### Crystals of space group C2/m: calculated mean nearest-neighbour distance and refractive index

The following table summarises calculated mean nearest-neighbour distance and refractive index for 9 crystals of space group C2/m, obtained with PBEsol in VASP.

```
crystal	mean nearest-neighbour distance (Å)	long-wavelength refractive index
MgZnO2	2.109	2.035
Li2CO3	1.545	1.639
SiGe3O8	1.827	2.031
LuGaO3	1.995	2.088
Zr2HfSiO8	1.914	2.200
ScGa2Cu3O6	1.885	2.460
SrC2	1.752	1.925
NaLiCO3	1.584	1.559
Y2Ge2O7	1.842	1.878
```

Among all entries, the highest refractive index is found for ScGa2Cu3O6 and the lowest refractive index for NaLiCO3, with values of 2.460 and 1.559 respectively. The refractive index and the mean nearest-neighbour distance broadly rise together. Where the refractive index is higher, the mean nearest-neighbour distance is usually larger too. Comparing ScGa2Cu3O6 with MgZnO2 shows a departure from the tendency: ScGa2Cu3O6 has the higher refractive index (2.460 versus 2.035) but the smaller mean nearest-neighbour distance (1.885 Å versus 2.109 Å). Averaged over the 3 crystals that contain carbon, the refractive index is 1.708, compared with 2.115 for the others.